### Crystals that contain rhodium: calculated density and mean nearest-neighbour distance

The density and mean nearest-neighbour distance given here for 15 crystals that contain rhodium are results of SevenNet-l3i5 calculations run in SevenNet 0.13.0. The mean atomic mass is not a result of the calculations but follows from the formula.

| crystal | mean atomic mass (u) | density (g/cm³) | mean nearest-neighbour distance (Å) |
|---|---|---|---|
| Sc6RhTe2 (P-62m) | 70 | 5.214 | 2.883 |
| BaSrRh2O6 (P4/mmm) | 53 | 6.639 | 2.176 |
| CuRhO2 (R-3m) | 50 | 6.776 | 1.901 |
| RhPSe (P2_13) | 71 | 7.008 | 2.353 |
| AlRh (WC type) | 65 | 7.425 | 2.562 |
| Cr6RhRuN2 (P4/mmm) | 54 | 8.121 | 2.058 |
| Al2Cu3Rh3 (R-3m) | 69 | 8.473 | 2.547 |
| CuRhP (P-62m) | 66 | 8.624 | 2.295 |
| Rh2P (antifluorite) | 79 | 9.138 | 2.409 |
| Rh6Sn5B2 (P-62m) | 95 | 9.407 | 2.412 |
| Rh2Sn (Pnma) | 108 | 11.030 | 2.695 |
| TiRh7 (Fm-3m) | 96 | 11.162 | 2.724 |
| LuRh3B (Pm-3m) | 99 | 11.261 | 2.262 |
| RhPb (P6/mmm) | 155 | 11.859 | 2.820 |
| Rh6GePb (P-6m2) | 112 | 12.113 | 2.734 |

As a tendency, the mean atomic mass increases with the density. Cr6RhRuN2 and Sc6RhTe2 are one exception to this tendency: Cr6RhRuN2 has the higher density (8.121 g/cm³ against 5.214 g/cm³), yet its mean atomic mass is lower (54 u against 70 u). The mean atomic mass of Sc6RhTe2 is higher than that of Cr6RhRuN2. Even so, Sc6RhTe2 has the lower density. The reason is the volume per atom, which is 22.216 Å³ for Sc6RhTe2 and 11.123 Å³ for Cr6RhRuN2. This difference in volume outweighs the difference in mass. Rh6GePb has the highest density in the set, 12.113 g/cm³, while Sc6RhTe2 has the lowest density, 5.214 g/cm³.